Listed below are elastic constant C33, elastic constant C12 and lattice parameter a of 11 crystals of space group I-42m that contain antimony. Every value was calculated with PET-MAD-S 1.6 using UPET 0.3.1.

| crystal | C33 (GPa) | C12 (GPa) | a (Å) |
|---|---|---|---|
| Al4GeSb2Se | 87.59 | 42.59 | 5.932 |
| Cu2AgSbS4 | 82.97 | 61.22 | 5.590 |
| Cu2HgSbS4 | 82.08 | 58.52 | 5.601 |
| Al4Bi2SbP | 82.04 | 39.49 | 6.077 |
| Ga4GeSb2Se | 81.42 | 38.73 | 5.931 |
| LiCu2SbS4 | 80.54 | 45.41 | 5.495 |
| Cu2AgSbSe4 | 70.79 | 54.64 | 5.849 |
| AlGaBi2Sb4 | 70.63 | 35.93 | 6.293 |
| AlGaIn2Sb4 | 65.46 | 34.65 | 6.336 |
| NaCu2SbS4 | 65.44 | 48.78 | 5.808 |
| In4GeSb2Se | 64.81 | 37.22 | 6.324 |

In most cases, the lattice parameter a is smaller where the elastic constant C12 is higher. Against the trend, the lattice parameter a of Cu2HgSbS4 (5.601 Å) is larger than that of LiCu2SbS4 (5.495 Å), even though the elastic constant C12 of Cu2HgSbS4 is higher, 58.52 GPa against 45.41 GPa.

Down the group, the lattice parameter a shows no steady trend: Al4GeSb2Se 5.932 Å, Ga4GeSb2Se 5.931 Å, In4GeSb2Se 6.324 Å. With 6.336 Å, AlGaIn2Sb4 has the largest lattice parameter a in the table, while LiCu2SbS4 has the smallest, 5.495 Å.